### Mean nearest-neighbour distance, density of states near the Fermi level and lattice parameter c of crystals of space group Pm: calculated values

For 13 crystals of space group Pm I computed the mean nearest-neighbour distance, density of states near the Fermi level and lattice parameter c with LDA in Quantum ESPRESSO 7.5. The table gives the results.

```json
[
  {"crystal": "Mn3PtIrMo3", "mean nearest-neighbour distance (Å)": 2.5219, "DOS within 0.2 eV of the Fermi level (states/eV per atom)": 1.159, "c (Å)": 5.3450},
  {"crystal": "ZrHfTa2Si4", "mean nearest-neighbour distance (Å)": 2.5098, "DOS within 0.2 eV of the Fermi level (states/eV per atom)": 0.394, "c (Å)": 6.6115},
  {"crystal": "NiCu3Ag2Sn2", "mean nearest-neighbour distance (Å)": 2.6164, "DOS within 0.2 eV of the Fermi level (states/eV per atom)": 0.339, "c (Å)": 5.6853},
  {"crystal": "ZrHfTi2Si4", "mean nearest-neighbour distance (Å)": 2.5000, "DOS within 0.2 eV of the Fermi level (states/eV per atom)": 0.283, "c (Å)": 6.6202},
  {"crystal": "NiPd2PtSi4", "mean nearest-neighbour distance (Å)": 2.3540, "DOS within 0.2 eV of the Fermi level (states/eV per atom)": 0.273, "c (Å)": 5.8369},
  {"crystal": "Cu3Ag2AuSn2", "mean nearest-neighbour distance (Å)": 2.7132, "DOS within 0.2 eV of the Fermi level (states/eV per atom)": 0.268, "c (Å)": 5.6574},
  {"crystal": "ZrHfNi2Si4", "mean nearest-neighbour distance (Å)": 2.4201, "DOS within 0.2 eV of the Fermi level (states/eV per atom)": 0.262, "c (Å)": 5.5875},
  {"crystal": "NiPdSiGe", "mean nearest-neighbour distance (Å)": 2.3340, "DOS within 0.2 eV of the Fermi level (states/eV per atom)": 0.256, "c (Å)": 5.8655},
  {"crystal": "NiPtSiGe", "mean nearest-neighbour distance (Å)": 2.3343, "DOS within 0.2 eV of the Fermi level (states/eV per atom)": 0.253, "c (Å)": 5.8349},
  {"crystal": "NiPt2IrSi4", "mean nearest-neighbour distance (Å)": 2.3588, "DOS within 0.2 eV of the Fermi level (states/eV per atom)": 0.243, "c (Å)": 5.8846},
  {"crystal": "V2W3C2N3", "mean nearest-neighbour distance (Å)": 2.1070, "DOS within 0.2 eV of the Fermi level (states/eV per atom)": 0.193, "c (Å)": 7.4356},
  {"crystal": "Ta2W3C2N3", "mean nearest-neighbour distance (Å)": 2.1769, "DOS within 0.2 eV of the Fermi level (states/eV per atom)": 0.191, "c (Å)": 7.6522},
  {"crystal": "Nb2W3C2N3", "mean nearest-neighbour distance (Å)": 2.1723, "DOS within 0.2 eV of the Fermi level (states/eV per atom)": 0.178, "c (Å)": 7.6589}
]
```

The highest density of states near the Fermi level I found is that of Mn3PtIrMo3 (1.159 states/eV per atom). The lowest density of states near the Fermi level is that of Nb2W3C2N3 (0.178 states/eV per atom). Broadly, the mean nearest-neighbour distance rises with the density of states near the Fermi level across the table, though not in every case. One exception is ZrHfTa2Si4: its density of states near the Fermi level is higher than that of Cu3Ag2AuSn2 (0.394 states/eV per atom against 0.268 states/eV per atom), yet its mean nearest-neighbour distance is smaller (2.5098 Å against 2.7132 Å). NiPd2PtSi4 likewise does not follow the tendency when compared with ZrHfNi2Si4. Its density of states near the Fermi level is higher (0.273 states/eV per atom versus 0.262 states/eV per atom), but its mean nearest-neighbour distance is smaller (2.3540 Å versus 2.4201 Å). Replacing one element by the next in its group, as in V2W3C2N3 0.193 states/eV per atom, Nb2W3C2N3 0.178 states/eV per atom, Ta2W3C2N3 0.191 states/eV per atom, moves the density of states near the Fermi level up and down rather than steadily.